# The density of states near the Fermi level, Fermi velocity and volume per atom of crystals that contain rhenium

Below are calculated values for 8 crystals that contain rhenium. The table gives the density of states near the Fermi level, Fermi velocity and volume per atom, computed with PBEsol in Quantum ESPRESSO 7.5.

\begin{tabular}{lrrr}
\hline
crystal & DOS within 0.2 eV of the Fermi level (states/eV per atom) & mean Fermi velocity (×10⁵ m/s) & volume per atom (Å³) \\
\hline
RuRe (CsCl type) & 1.75 & 3.91 & 14.2 \\
Ni2ReSi (Heusler) & 1.16 & 2.56 & 11.8 \\
Re3Mo (P-6m2) & 1.01 & 4.08 & 14.8 \\
ZnRe (CsCl type) & 0.80 & 5.87 & 13.5 \\
ReW2 (Fmmm) & 0.76 & 6.76 & 15.3 \\
RuRe3 (Imm2) & 0.71 & 5.02 & 14.2 \\
TiTaRe2 (Pmmm) & 0.50 & 6.12 & 15.3 \\
MgTaZnRe (F-43m) & 0.49 & 5.61 & 15.6 \\
\hline
\end{tabular}

As a tendency, the density of states near the Fermi level is lower in crystals whose volume per atom is larger. An exception to the trend: RuRe has a larger volume per atom than ZnRe (14.2 Å³ against 13.5 Å³), but a higher density of states near the Fermi level (1.75 states/eV per atom against 0.80 states/eV per atom). MgTaZnRe has the largest volume per atom in the table, 15.6 Å³. Ni2ReSi has the smallest, 11.8 Å³.